Crystals that contain zinc: band gaps

This table summarizes band gaps of 8 crystals that contain zinc, as computed at the PBE level with Elk. Prior to these calculations, the geometries were relaxed using LDA. Unlike the other columns, the mean atomic mass comes from the formula alone. With PBE, calculated band gaps tend to fall below measured values.

```
crystal  structure  mean atomic mass (u)  band gap (eV)
Zn4SeS3       P3m1                 54.58           1.83
Zr4ZnPt       C2/m                104.23           0.00
ZnCdTe2        R3m                108.25           0.93
ZnAg        P4/mmm                 86.62           0.00
ZnCuO2        P3m1                 40.23           0.00
ZnCdSeS       P3m1                 72.21           0.80
Hf4ZnPt       C2/m                162.40           0.00
LiZnSb      P6_3mc                 64.69           0.50
```

No clear relation between band gap and mean atomic mass is apparent in this table.